Below are the minimum direct gaps of 15 crystals that contain hafnium. They were calculated, not measured. The method was HSE06, and the program was the unnamed code. Before these calculations, all structures were relaxed with PBE+D3(BJ). Mean atomic masses come from the formulas alone. No calculation was needed for them.

| crystal | structure | mean atomic mass (u) | minimum direct gap (eV) |
|---|---|---|---|
| HfTiCl8 | P2 | 51.00 | 3.726 |
| HfO2 | CdI2 type | 70.16 | 6.519 |
| HfSnS4 | P-3m1 | 70.91 | 2.455 |
| HfBr2F2 | Cmmm | 75.26 | 3.830 |
| HfS2 | CdI2 type | 80.87 | 2.693 |
| HfSn2Se3S3 | P3m1 | 83.22 | 1.877 |
| HfPt3S8 | C2/m | 85.02 | 1.808 |
| Hf3SeS5 | P3m1 | 86.08 | 2.162 |
| Hf2SeS3 | P3m1 | 88.69 | 2.182 |
| HfSeS | C2/m | 96.51 | 1.123 |
| HfPtSe2S2 | P2/m | 99.27 | 1.523 |
| Hf2Se3S | P3m1 | 104.33 | 2.020 |
| HfSe2 | Pca2_1 | 112.14 | 1.884 |
| HfSe2 | P2_1/c | 112.14 | 1.560 |
| HfSe2 | CdI2 type | 112.14 | 2.174 |

No crystal in the table exceeds the minimum direct gap of HfO2, which is 6.519 eV. None falls below that of HfSeS, which is 1.123 eV. In most pairs of crystals, the one with the larger minimum direct gap has the lower mean atomic mass.

An exception appears with HfSe2 (CdI2 type) and HfPt3S8. With 2.174 eV, HfSe2 (CdI2 type) has the larger minimum direct gap, while HfPt3S8 has 1.808 eV. The mean atomic mass of HfSe2 (CdI2 type), 112.14 u, is higher than the 85.02 u of HfPt3S8. The series HfO2 6.519 eV, HfS2 2.693 eV, HfSe2 (CdI2 type) 2.174 eV differs in one element only. That element moves down its group, and the minimum direct gap drops with each step. Hf3SeS5 and HfSe2 (CdI2 type) are close in minimum direct gap, with 2.162 eV and 2.174 eV. They are far apart in mean atomic mass, with 86.08 u and 112.14 u.